### Minimum direct gaps for a set of crystals of four elements

Calculated minimum direct gaps are given for 10 crystals of four elements, using r2SCAN as implemented in VASP. Prior to these calculations, the geometries were relaxed using PBEsol. Unlike the other columns, the mean atomic mass comes from the formula alone.

```
crystal     structure  minimum direct gap (eV)  mean atomic mass (u)
TiSnPb2O6        I4/m                      2.7                  67.7
Li2NbAsO6          R3                      3.5                  27.8
ScZn2InO5    P6_3/mmc                      2.2                  41.2
BaZr2PbO6        Pmm2                      4.2                  62.3
Mg2ZnCdO4        Pmm2                      2.8                  36.3
LiGeBO4           I-4                      5.7                  22.1
Cd6TeSe4S        P3m1                      0.4                  95.8
AlGaSbAs          R3m                      0.9                  73.3
Be3Cd3SeS5       P3m1                      2.2                  50.3
KNa4AuSb2        R-3m                      1.2                  71.4
```

The data show a tendency for mean atomic mass to be lower where minimum direct gap is larger. For BaZr2PbO6 and ScZn2InO5, the trend is reversed: 4.2 eV against 2.2 eV in minimum direct gap, but 62.3 u against 41.2 u in mean atomic mass, so the mean atomic mass of BaZr2PbO6 is higher.